**Formation energy, band gap, density and effective hole mass of crystals that contain oxygen**

Below are the formation energy, band gap, density and effective hole mass of 9 crystals that contain oxygen. They come from PBE calculations in CP2K.

```
crystal	structure	formation energy (eV/atom)	band gap (eV)	density (g/cm³)	hole mass (mₑ)
GeSnO4	P2_1/m	-1.352	0.747	5.523	2.41
MgZnCdO3	Cm	-1.639	0.878	4.971	0.59
SiGeO4	I-4m2	-1.931	2.803	4.583	2.63
NaLi7HfO6	P1	-2.162	4.657	3.932	2.42
Sr2Br2O	Cmmm	-2.275	3.179	4.225	1.47
Sc3BiSe2O4	Amm2	-2.365	0.832	5.738	0.61
MgSiO3	R-3c	-2.479	3.612	3.003	2.76
YNbO4	I-4m2	-3.054	1.789	4.510	2.95
LaYAl2O6	P-3m1	-3.099	3.414	4.848	1.58
```

The density is highest for Sc3BiSe2O4, at 5.738 g/cm³, and lowest for MgSiO3, at 3.003 g/cm³. Crystals with a higher density tend to have a smaller band gap. LaYAl2O6 and YNbO4 go against this trend. The density of LaYAl2O6 is higher (4.848 g/cm³ against 4.510 g/cm³). Yet its band gap is larger: 3.414 eV against 1.789 eV.